## Crystals of space group Pmmn that contain nitrogen: lattice parameter b and lattice parameter a

The 10 crystals of space group Pmmn that contain nitrogen in the following table were each treated with PBEsol in Quantum ESPRESSO, and the table shows the calculated lattice parameter b and lattice parameter a.

| crystal | b (Å) | a (Å) |
|---|---|---|
| ZrHfN2 | 5.42 | 3.14 |
| Zr2CN | 4.60 | 3.26 |
| ScInN2 | 4.56 | 3.24 |
| Hf2CN | 4.54 | 3.23 |
| ScGaN2 | 4.43 | 3.08 |
| ZrTiN2 | 4.41 | 3.10 |
| Nb2CN | 4.39 | 3.13 |
| HfTiN2 | 4.38 | 3.10 |
| Ti2CN | 4.24 | 3.00 |
| Al2RuN3 | 4.15 | 2.87 |

On the whole, the lattice parameter b is larger where the lattice parameter a is larger. Compare ScInN2 with ZrHfN2: ScInN2 has the larger lattice parameter a (3.24 Å against 3.14 Å) but the smaller lattice parameter b (4.56 Å against 5.42 Å). The lattice parameter a ranges from 2.87 Å for Al2RuN3 to 3.26 Å for Zr2CN. The lattice parameter a does not change in one direction along the series Ti2CN 3.00 Å, Zr2CN 3.26 Å, Hf2CN 3.23 Å, even though only one element is replaced down its group.